This table collects 7 crystals with the spinel structure that contain oxygen. Their net spin moment per atom and band gap were calculated with Quantum ESPRESSO at the PBEsol level. The structures used here were relaxed beforehand with PBE.

| crystal | net moment per atom (μB) | band gap (eV) |
|---|---|---|
| MnAl2O4 | 0.00 | 2.21 |
| MnCr2O4 | 0.14 | 1.08 |
| ZnCr2O4 | 0.86 | 0.90 |
| Al2CoO4 | 0.00 | 0.69 |
| MgV2O4 | 0.56 | 0.00 |
| Cr2FeO4 | 0.29 | 0.00 |
| FeAl2O4 | 0.00 | 0.00 |

The band gap does not follow the net spin moment per atom in any obvious pattern within this set.

Keep in mind that PBEsol tends to give band gaps below the measured values.